Computed maximum atomic orbital moment and maximum atomic spin moment of selected crystals that contain iron

This table reports calculated maximum atomic orbital moment and maximum atomic spin moment for 11 crystals that contain iron. The calculations used r2SCAN+SOC in VASP 6.6.1. Structural relaxation preceded the calculations and was carried out with PBEsol. The mean atomic mass is not a result of the calculations but follows directly from the chemical formula.

```
crystal,structure,max. orbital moment of an atom (μB),max. spin moment of an atom (μB),mean atomic mass (u)
TaFe3,Cu3Au type,0.090,1.9,87.12
FeO,I4/mmm,0.073,3.6,35.92
FeCo2Ni,P2/m,0.069,2.9,58.10
FeNiPt2,P2/m,0.068,3.2,126.17
NbFe3,Cu3Au type,0.068,1.9,65.11
Fe3Co2,I4/mmm,0.059,3.0,57.08
Mn2FeNi,P2/m,0.055,2.8,56.10
FeNiPd2,P2/m,0.053,3.3,81.84
GaFe3Co4,P4/mmm,0.050,3.0,59.12
Fe2CoGe,F-43m,0.040,2.8,60.81
FeP,I4/mmm,0.032,2.4,43.41
```

Among the entries, the largest maximum atomic orbital moment belongs to TaFe3, at 0.090 μB, and the smallest to FeP, at 0.032 μB. Sorting the crystals by mean atomic mass does not produce any clear ordering in maximum atomic orbital moment.